We report here the substitution energy, change in volume per atom and distance to the site's neighbours of 10 antimony-doped crystals that contain selenium. Each value comes from a rev-vdW-DF2 calculation run in VASP 6.6.1.

\begin{tabular}{lrrrrr}
\hline
crystal & crystal structure & defect & substitution energy (eV) & change in volume (\%) & mean distance to neighbours (Å) \\
\hline
PtSe2 & CdI2 type & Sb-doped, cell of 27 atoms & 0.818 & 2.898 & 2.71 \\
TiPtSe2S2 & P-3m1 & Sb-doped, cell of 24 atoms & 0.790 & 2.172 & 2.56 \\
MoSeS & P-6m2 & Sb-doped, +2\% biaxial strain in the (0001) plane, cell of 24 atoms & 1.943 & 1.257 & 2.78 \\
Mo2Te3Se & P-6m2 & Sb-doped, cell of 36 atoms & 1.426 & 0.174 & 2.78 \\
Sn2SeS3 & P3m1 & Sb-doped, cell of 24 atoms & 0.909 & 0.119 & 2.67 \\
WMo3Te5Se3 & P3m1 & Sb-doped, cell of 36 atoms & 1.495 & 0.088 & 2.75 \\
WMoSe4 & P-6m2 & Sb-doped, +2.4\% biaxial strain in the (0001) plane, cell of 24 atoms & 4.253 & -0.243 & 2.69 \\
BiSe & P-3m1 & Sb-doped, cell of 36 atoms & 0.006 & -0.248 & 2.97 \\
W2Te3Se & P3m1 & Sb-doped, cell of 24 atoms & 1.089 & -0.710 & 2.79 \\
Mo4Te7Se & P3m1 & Sb-doped, cell of 36 atoms & 1.028 & -0.984 & 2.74 \\
\hline
\end{tabular}

In this table, the change in volume per atom and the substitution energy show no clear relation to each other. Of all entries, Sb-doped BiSe shows the lowest substitution energy, 0.006 eV, and Sb-doped WMoSe4 the highest, 4.253 eV. The 5 crystals that contain molybdenum have a mean substitution energy of 2.029 eV, the others one of 0.722 eV.